The following table contains the elastic constant C44, mean nearest-neighbour distance and density of 8 crystals that contain sulfur. None of the values are measured. They were obtained from calculations with HSE06 in the unnamed plane-wave code.

| crystal | structure | C44 (GPa) | mean nearest-neighbour distance (Å) | density (g/cm³) |
|---|---|---|---|---|
| HgS | rock salt | 27.96 | 2.754 | 9.247 |
| CeS | rock salt | 28.09 | 2.794 | 6.554 |
| LaS | rock salt | 23.66 | 2.928 | 5.652 |
| ZnS | rock salt | 60.68 | 2.539 | 4.943 |
| YS | rock salt | 22.00 | 2.752 | 4.821 |
| CdS | zinc blende | 27.77 | 2.549 | 4.707 |
| BaS | rock salt | 19.74 | 3.204 | 4.275 |
| MgS | zinc blende | 31.66 | 2.452 | 2.062 |

As a rule, though not without exceptions, the crystals whose elastic constant C44 is higher are those whose mean nearest-neighbour distance is smaller. The comparison of CeS with YS runs against this pattern. Although CeS has a higher elastic constant C44 (28.09 GPa versus 22.00 GPa), its mean nearest-neighbour distance of 2.794 Å is larger than that of YS (2.752 Å). Among the crystals in the table, ZnS has the highest elastic constant C44, at 60.68 GPa, and BaS the lowest, at 19.74 GPa.